**Single layers: mean nearest-neighbour distance and work function**

The mean nearest-neighbour distance and work function in this table came from LDA calculations run in GPAW, one for each of the 12 single layers.

| crystal | mean nearest-neighbour distance (Å) | work function (eV) |
|---|---|---|
| TaNbBi2Se8 | 2.60 | 5.699 |
| In2GeTe3S | 2.76 | 5.208 |
| NbWTe4 | 2.70 | 5.190 |
| TiTe2 | 2.72 | 4.999 |
| Zr2TiSe6 | 2.57 | 5.477 |
| As | 2.44 | 4.233 |
| NbBiSe4 | 2.61 | 5.711 |
| GaInSe3 | 2.56 | 6.062 |
| NiO | 1.85 | 5.200 |
| CoTe2 | 2.49 | 5.088 |
| NbIN | 2.32 | 3.916 |
| TlGeTe | 2.65 | 5.345 |

Put side by side, work function and mean nearest-neighbour distance showed no clear relation for these crystals. The largest mean nearest-neighbour distance in the table belonged to In2GeTe3S (2.76 Å), and the smallest mean nearest-neighbour distance belonged to NiO (1.85 Å).